# Films with (11-20) faces that contain antimony, surface energy and work function

Computed with LDA (SIESTA 5.4.2): surface energy and work function for 6 films with (11-20) faces that contain antimony.

```
crystal          crystal structure   film  surface energy (J/m²)  work function (eV)
ZnSnSb2(11-20)                 R3m  6.7 Å                  0.620               4.911
ZnSiSb2(11-20)                P3m1  6.5 Å                  0.457               4.908
AlInSbN(11-20)                 R3m  5.8 Å                  0.648               4.714
GaInBiSb(11-20)                R3m  6.8 Å                  0.503               4.489
VGe2Sb(11-20)                  R3m  5.5 Å                  0.760               4.373
GeSnSb2(11-20)                 R3m  4.8 Å                  0.420               4.290
```

At 4.911 eV, the work function of ZnSnSb2(11-20) is the largest here. The work function of GeSnSb2(11-20), 4.290 eV, is the smallest. There is no clear relation between the surface energy and the work function in this table.